# Crystals of space group P4/nmm and their calculated density of states near the Fermi level, density, formation energy and lattice parameter a

The following table covers 6 crystals of space group P4/nmm. Their density of states near the Fermi level, density, formation energy and lattice parameter a are not measured values but results of r2SCAN+D3(BJ) calculations that I carried out with the unnamed code.

| crystal | DOS within 0.2 eV of the Fermi level (states/eV per atom) | density (g/cm³) | formation energy (eV/atom) | a (Å) |
|---|---|---|---|---|
| V2Se | 0.775 | 6.48 | -0.520 | 3.1272 |
| CaGaC | 0.754 | 3.91 | 0.238 | 3.6199 |
| TiNbSe | 0.564 | 6.65 | -0.874 | 3.3449 |
| HfCd | 0.498 | 11.54 | -0.102 | 3.0308 |
| ThPt2Ge2 | 0.347 | 13.56 | -0.999 | 4.3609 |
| CaGaN | 0.138 | 4.40 | -0.917 | 3.5371 |

The table shows a general trend of higher formation energies in crystals with higher densities of states near the Fermi level. The tendency does not hold for V2Se and CaGaC. The density of states near the Fermi level is 0.775 states/eV per atom for V2Se and 0.754 states/eV per atom for CaGaC, so it is higher for V2Se, whereas the formation energy of V2Se (-0.520 eV/atom) is lower than that of CaGaC (0.238 eV/atom). Among these crystals, the density of states near the Fermi level reaches its maximum of 0.775 states/eV per atom for V2Se and its minimum of 0.138 states/eV per atom for CaGaN.